The following table gives calculated values of distance to the site's neighbours and change in volume per atom for 7 point defects in crystals that contain tin. The calculations were carried out in tblite at the GFN1-xTB level.

```
crystal   crystal structure                      defect  mean distance to neighbours (Å)  change in volume (%)
Ge7Sn3                   Cm                    16.7% Sb                             2.72                 -0.06
Ge5Sn3                   Pm                    8.33% Sb                             2.70                  0.24
Ge2Sn                  P3m1  Sb-doped, cell of 24 atoms                             2.64                  0.34
Sn                 P6_3/mmc                     3.12% P                             2.62                 -1.62
Si5GeSn2               Cmm2  As-doped, cell of 32 atoms                             2.55                 -0.14
SiGe2Sn                  Pm                    8.33% As                             2.55                 -0.38
SiGe5Sn2                I-4   B-doped, cell of 32 atoms                             2.18                 -2.85
```

Crystals with a larger distance to the site's neighbours tend to have a larger change in volume per atom as well, although the trend is not strict. One pair that departs from this trend is Ge7Sn3 with 16.7% Sb and Sb-doped Ge2Sn. Although the distance to the site's neighbours of Ge7Sn3 with 16.7% Sb is larger (2.72 Å compared with 2.64 Å), its change in volume per atom of -0.06 % is smaller than the 0.34 % found for Sb-doped Ge2Sn. The change in volume per atom of Sb-doped Ge2Sn, 0.34 %, is the largest in the set, whereas that of B-doped SiGe5Sn2, -2.85 %, is the smallest.